### A table of volumes per atom for crystals of space group R32

Below you will find 14 crystals of space group R32, together with their volumes per atom. These numbers were calculated using VASP 6.6.1 and PBE. Only the mean atomic mass column was not calculated in this way: it is taken from the formula.

| crystal | mean atomic mass (u) | volume per atom (Å³) |
|---|---|---|
| Be | 9.01 | 8.21 |
| MgZn2O3 | 33.84 | 10.07 |
| Hf2H3 | 72.00 | 10.10 |
| B3P2 | 18.88 | 10.33 |
| LiF | 12.97 | 11.93 |
| SiC5 | 14.69 | 12.46 |
| Cd3O | 88.31 | 19.67 |
| Ca3MgN2 | 28.76 | 19.72 |
| Zr2S3 | 55.73 | 21.51 |
| Cd2Te | 117.47 | 29.27 |
| SnTe5 | 126.12 | 32.38 |
| Cd3Te2 | 118.49 | 32.58 |
| Sn3S5 | 64.55 | 33.82 |
| Y | 88.91 | 36.23 |

- The volume per atom ranges from 8.21 Å³ for Be up to 36.23 Å³ for Y.
- There is a tendency here: the larger the volume per atom, the higher the mean atomic mass. It does not hold for every pair.
- Compared with Hf2H3, Ca3MgN2 has the larger volume per atom (19.72 Å³ against 10.10 Å³), yet its mean atomic mass of 28.76 u is lower than the 72.00 u of Hf2H3.
- The 3 crystals that contain tellurium have a mean volume per atom of 31.41 Å³, while the rest have a mean of 17.64 Å³.